# Table of point defects in crystals that contain nitrogen: change in volume per atom and distance to the site's neighbours

Below, the change in volume per atom and distance to the site's neighbours of 20 point defects in crystals that contain nitrogen are shown. These values were obtained from MACE-MPA-0+D3(BJ) calculations in MACE.

```json
[
  {"crystal": "AlGa7N8", "crystal structure": "Cm", "defect": "6.25% C", "change in volume (%)": 0.6, "mean distance to neighbours (Å)": 1.9462},
  {"crystal": "InAlN2", "crystal structure": "P3m1", "defect": "Pb-doped, cell of 36 atoms", "change in volume (%)": 1.0, "mean distance to neighbours (Å)": 2.2029},
  {"crystal": "YSc4N5", "crystal structure": "C2/m", "defect": "Ti-doped, cell of 30 atoms", "change in volume (%)": -1.5, "mean distance to neighbours (Å)": 2.1828},
  {"crystal": "Sc3AlInN5", "crystal structure": "R3m", "defect": "6.67% O", "change in volume (%)": -0.3, "mean distance to neighbours (Å)": 2.2894},
  {"crystal": "Mg2SiSnN4", "crystal structure": "I-4", "defect": "6.25% S", "change in volume (%)": 3.4, "mean distance to neighbours (Å)": 2.1868},
  {"crystal": "Sc3AlN4", "crystal structure": "R-3m", "defect": "Si-doped, cell of 32 atoms", "change in volume (%)": -0.9, "mean distance to neighbours (Å)": 2.0286},
  {"crystal": "Al3BN4", "crystal structure": "Cmc2_1", "defect": "Fe-doped, cell of 48 atoms", "change in volume (%)": 0.0, "mean distance to neighbours (Å)": 1.9560},
  {"crystal": "Si2Ge3SnN8", "crystal structure": "Pm", "defect": "Sb-doped, cell of 28 atoms", "change in volume (%)": 2.4, "mean distance to neighbours (Å)": 1.9468},
  {"crystal": "Ga2InN3", "crystal structure": "I-4m2", "defect": "6.67% C, +2% biaxial strain in the (001) plane", "change in volume (%)": 0.4, "mean distance to neighbours (Å)": 1.9706},
  {"crystal": "BN", "crystal structure": "zinc blende", "defect": "6.25% Zn", "change in volume (%)": 5.0, "mean distance to neighbours (Å)": 1.8281},
  {"crystal": "AlGa3In2N6", "crystal structure": "Cm", "defect": "Si-doped, cell of 24 atoms", "change in volume (%)": -4.5, "mean distance to neighbours (Å)": 1.7817},
  {"crystal": "Sc2GaInN4", "crystal structure": "Pmm2", "defect": "O-doped, cell of 32 atoms", "change in volume (%)": 0.6, "mean distance to neighbours (Å)": 2.3216},
  {"crystal": "Si2GeN4", "crystal structure": "Pm", "defect": "12.5% C", "change in volume (%)": 2.3, "mean distance to neighbours (Å)": 1.8314},
  {"crystal": "Sc2Al2InN5", "crystal structure": "R-3m", "defect": "25% Zr", "change in volume (%)": 1.2, "mean distance to neighbours (Å)": 2.2531},
  {"crystal": "Ge3N4", "crystal structure": "Fd-3m", "defect": "C-doped, cell of 28 atoms", "change in volume (%)": 0.8, "mean distance to neighbours (Å)": 1.9462},
  {"crystal": "Sc3In2N5", "crystal structure": "C2/m", "defect": "10% C", "change in volume (%)": 1.3, "mean distance to neighbours (Å)": 2.2696},
  {"crystal": "ZnN2O6", "crystal structure": "Pa-3", "defect": "Al-doped, cell of 36 atoms", "change in volume (%)": -1.6, "mean distance to neighbours (Å)": 1.9348},
  {"crystal": "MoN2", "crystal structure": "P6_3/mmc", "defect": "V-doped, cell of 24 atoms", "change in volume (%)": -1.6, "mean distance to neighbours (Å)": 2.0842},
  {"crystal": "Sc3AlGa2N6", "crystal structure": "P3m1", "defect": "Hg-doped, cell of 36 atoms", "change in volume (%)": 1.9, "mean distance to neighbours (Å)": 2.3676},
  {"crystal": "YSc2N3", "crystal structure": "Cmcm", "defect": "8.33% C", "change in volume (%)": 1.2, "mean distance to neighbours (Å)": 2.3507}
]
```

For these crystals, the distance to the site's neighbours cannot be told from the change in volume per atom. No clear relation is found. Averaged over the 8 crystals that contain scandium, the distance to the site's neighbours is 2.2579 Å. Averaged over the others, it is 1.9680 Å.